Here you find 12 crystals of four elements. For each of them, the minimum optical phonon frequency, longitudinal speed of sound, bulk modulus and shear modulus were calculated with SevenNet-l3i5 in SevenNet, and the table shows the results.

| crystal | min. optical phonon at Γ (cm⁻¹) | longitudinal speed of sound (km/s) | bulk modulus (GPa) | shear modulus (GPa) |
|---|---|---|---|---|
| Si4GeSnN8 (P1) | 128 | 8.87 | 214 | 103.0 |
| NaLiAl2O4 (C2/m) | 184 | 8.65 | 136 | 86.9 |
| YAlSi2O7 (C2) | 103 | 8.04 | 153 | 69.5 |
| ScInSi2O7 (C2) | 121 | 7.64 | 153 | 63.9 |
| Y2Sc2InN5 (R3m) | 83 | 7.39 | 181 | 98.5 |
| Li2NbSbO6 (R-3) | 125 | 7.26 | 143 | 87.1 |
| ZrNbSiC (R3m) | 154 | 6.73 | 169 | 81.8 |
| Ba3Zr2HfO9 (P-3m1) | 81 | 6.40 | 152 | 91.5 |
| BaSrRu2O6 (P4/mmm) | 75 | 6.05 | 161 | 62.0 |
| WMoSi2Ge2 (Cm) | 71 | 5.87 | 203 | 83.9 |
| Mg2Se3C2O3 (C2) | 44 | 3.58 | 26 | 8.3 |
| NiCu2AuSn4 (P3m1) | 44 | 3.47 | 82 | 19.8 |

As a tendency, a crystal with a higher longitudinal speed of sound also has a higher minimum optical phonon frequency. Not every pair fits. Take YAlSi2O7 (longitudinal speed of sound 8.04 km/s, minimum optical phonon frequency 103 cm⁻¹) and ZrNbSiC (longitudinal speed of sound 6.73 km/s, minimum optical phonon frequency 154 cm⁻¹): YAlSi2O7 has the higher longitudinal speed of sound, yet its minimum optical phonon frequency is lower.